## A comparison of width of the top valence band, band gap and shortest interatomic distance in crystals of two elements

The 7 crystals of two elements considered here were each calculated with r2SCAN, using the unnamed plane-wave code, and their width of the top valence band, band gap and shortest interatomic distance are collected in the table.

```
crystal	top valence band width (eV)	band gap (eV)	shortest distance (Å)
CrF6 (R-3)	0.2	2.1	1.73
KBr (rock salt)	0.5	5.1	3.30
Ga2O3 (C2/m)	0.7	3.0	1.83
CeO2 (fluorite)	0.8	2.2	2.35
ZnS (wurtzite)	2.2	2.8	2.33
InP (zinc blende)	2.9	1.0	2.56
BiF3 (ReO3 type)	3.7	3.5	2.26
```

Taken across the table, band gap and shortest interatomic distance vary without any evident pattern between them.